The elastic constant C13, Young's modulus and elastic constant C11 of 8 crystals that contain oxygen appear in the table that follows. They come from calculations with PET-OMat-S+D3(BJ), carried out in UPET.

```
crystal	C13 (GPa)	Young's modulus (GPa)	C11 (GPa)
Na2SbNO6 (R32)	13.41	26.63	52
Ba4Bi2O (I4/mmm)	19.64	49.94	68
Ba4Sb2O (I4/mmm)	20.69	53.51	75
Ba4As2O (I4/mmm)	21.50	59.89	88
Bi2Se2O (P4/nmm)	38.78	62.83	121
La2O3 (P-3m1)	83.02	109.53	207
Gd2O3 (P-3m1)	92.86	120.51	233
Al6MoO12 (R-3)	162.21	290.95	377
```

No crystal in the table exceeds the Young's modulus of Al6MoO12, which is 290.95 GPa, and none falls below that of Na2SbNO6, which is 26.63 GPa. The orders by Young's modulus and by elastic constant C11 are identical throughout the table. Going down the group, the Young's modulus decreases without a break: Ba4As2O 59.89 GPa, Ba4Sb2O 53.51 GPa, Ba4Bi2O 49.94 GPa.